Computed gap between filled and empty levels and defect formation energy of point defects in crystals that contain gallium

Covered here: 9 point defects in crystals that contain gallium, each with its gap between filled and empty levels and defect formation energy as calculated by r2SCAN in VASP.

| crystal | crystal structure | defect | gap between filled and empty levels (eV) | defect formation energy (eV) |
|---|---|---|---|---|
| Al3Ga2Sb5 | Imm2 | Sb vacancy (next to 1 Al and 3 Ga), cell of 29 atoms | 0.0 | 3.520 |
| Al3GaSb3As | R3m | Sb vacancy (next to 1 Al and 3 Ga), cell of 31 atoms | 0.0 | 3.211 |
| GaIn5P6 | P3m1 | Ga-on-P antisite (site 1 of 6), cell of 36 atoms | 0.0 | 2.460 |
| Sc5GaN6 | C2/m | Sc vacancy (site 3 of 3), cell of 35 atoms | 0.0 | 9.716 |
| GaInCu2O4 | Pmma | In vacancy, cell of 31 atoms | 0.0 | 6.139 |
| Al3Ga5As8 | Cm | As-on-Ga antisite (site 1 of 5), cell of 32 atoms | 0.1 | 2.230 |
| Al4GaSb5 | Imm2 | Ga-on-Al antisite (site 1 of 2), cell of 30 atoms | 1.3 | 0.063 |
| Sc2GaInN4 | P3m1 | Ga-on-In antisite, cell of 32 atoms | 1.8 | -0.997 |
| ScAl2GaO6 | R3 | Sc-on-Ga antisite, cell of 40 atoms | 5.4 | -4.093 |

The Sc vacancy in Sc5GaN6 has the highest defect formation energy in the table, at 9.716 eV, and the Sc-on-Ga antisite in ScAl2GaO6 the lowest, at -4.093 eV. Sorting by defect formation energy shows a tendency: the higher the defect formation energy, the smaller the gap between filled and empty levels, with some departures. The defects are neutral, and their energies are for atoms exchanged with the pure elements.